Below are r2SCAN results for 9 crystals that contain tantalum. The calculations were run in VASP 6.6.1 and give the density of states near the Fermi level and mean nearest-neighbour distance of each crystal.

| crystal | DOS within 0.2 eV of the Fermi level (states/eV per atom) | mean nearest-neighbour distance (Å) |
|---|---|---|
| Ta2WMo2 (Fmmm) | 0.5 | 2.729 |
| Ta2NbN3 (P-6m2) | 0.0 | 2.226 |
| Ta4MoC5 (R-3m) | 0.4 | 2.220 |
| TaNb (P4/nmm) | 1.4 | 2.859 |
| TaNi2 (I4/mmm) | 0.4 | 2.579 |
| Ta3VN5 (Cm) | 0.3 | 2.064 |
| HfTaN (P31m) | 0.3 | 2.191 |
| TaAl2 (P6_422) | 0.6 | 2.710 |
| TaSe4 (P4/mcc) | 0.2 | 2.576 |

The mean nearest-neighbour distance generally increases with the density of states near the Fermi level. This holds for most, though not necessarily all, of the crystals. An example against the trend is Ta3VN5. Its density of states near the Fermi level of 0.3 states/eV per atom exceeds the 0.0 states/eV per atom of Ta2NbN3. Its mean nearest-neighbour distance of 2.064 Å is nonetheless smaller than that of Ta2NbN3, which is 2.226 Å. Ta4MoC5 and TaSe4 likewise depart from the tendency. Of the two, Ta4MoC5 has the higher density of states near the Fermi level (0.4 states/eV per atom against 0.2 states/eV per atom). Its mean nearest-neighbour distance (2.220 Å) is still smaller than that of TaSe4 (2.576 Å). The mean density of states near the Fermi level is 0.2 states/eV per atom for the 3 crystals that contain nitrogen. It is 0.6 states/eV per atom for all other crystals listed.